Electron affinity, ionisation energy and band gap of films with (11-20) faces

For 8 films with (11-20) faces, the table gives the electron affinity, ionisation energy and band gap. These values come from calculations with PBE0@PBE, carried out in GPAW. The crystal structures were relaxed beforehand with PBE.

```
crystal          crystal structure    film  electron affinity (eV)  ionisation energy (eV)  band gap (eV)
LaLuO3(11-20)                 P3m1   5.6 Å                   0.965                    5.83          4.868
CsGeBr3(11-20)                 R3m   8.0 Å                   2.557                    6.68          4.121
AlGaB2N4(11-20)               P3m1   4.3 Å                   2.720                    6.25          3.534
GaAlSb2(11-20)                 R3m   4.4 Å                   3.247                    5.65          2.404
Ga3AlAs4(11-20)               P3m1  10.1 Å                   3.371                    5.89          2.518
GaAlP2(11-20)                 P3m1   9.7 Å                   3.427                    6.43          3.003
ZnSiN2(11-20)                  R3m   9.2 Å                   3.625                    6.80          3.175
CaCd2As2(11-20)              P-3m1   6.7 Å                   3.712                    5.05          1.341
```

The largest electron affinity in the table belongs to CaCd2As2(11-20), at 3.712 eV, and the smallest to LaLuO3(11-20), at 0.965 eV. If we compare the band gap with the electron affinity, the one generally rises as the other falls, though not in every case. One exception is ZnSiN2(11-20) compared with GaAlSb2(11-20). Although the band gap of ZnSiN2(11-20) is larger, at 3.175 eV against 2.404 eV, its electron affinity of 3.625 eV is larger than the 3.247 eV of GaAlSb2(11-20).